Net spin moment per atom, work function and surface energy of films that contain gold

Listed here are 7 films that contain gold with their net spin moment per atom, work function and surface energy, all calculated at the PBE level using the unnamed code.

```
crystal          crystal structure   film  net moment per atom (μB)  work function (eV)  surface energy (J/m²)
KEuAl2Au2(010)                  Cm  7.3 Å                       1.2               2.853                   0.51
TiZn2Ni2Au(110)               P4mm  8.4 Å                       0.0               4.517                   1.30
Ni2AgAu(010)                  C2/m  4.2 Å                       0.3               4.658                   1.22
CoAu(110)                   P4/mmm  3.9 Å                       1.0               5.067                   1.20
CoCuAuPt(110)                 Pmm2  4.4 Å                       0.6               5.105                   1.28
NiAu(10-10)                   R-3m  4.9 Å                       0.4               5.162                   1.03
CuAuPtRu(110)                 Pmm2  9.0 Å                       0.1               5.194                   1.38
```

Crystals with a higher surface energy tend to have a smaller net spin moment per atom. One exception is CoAu(110), whose surface energy of 1.20 J/m² is higher than the 1.03 J/m² of NiAu(10-10), whilst its net spin moment per atom, 1.0 μB, is larger than 0.4 μB. The mean net spin moment per atom is 0.2 μB for the 3 crystals that contain nickel and 0.7 μB for the others.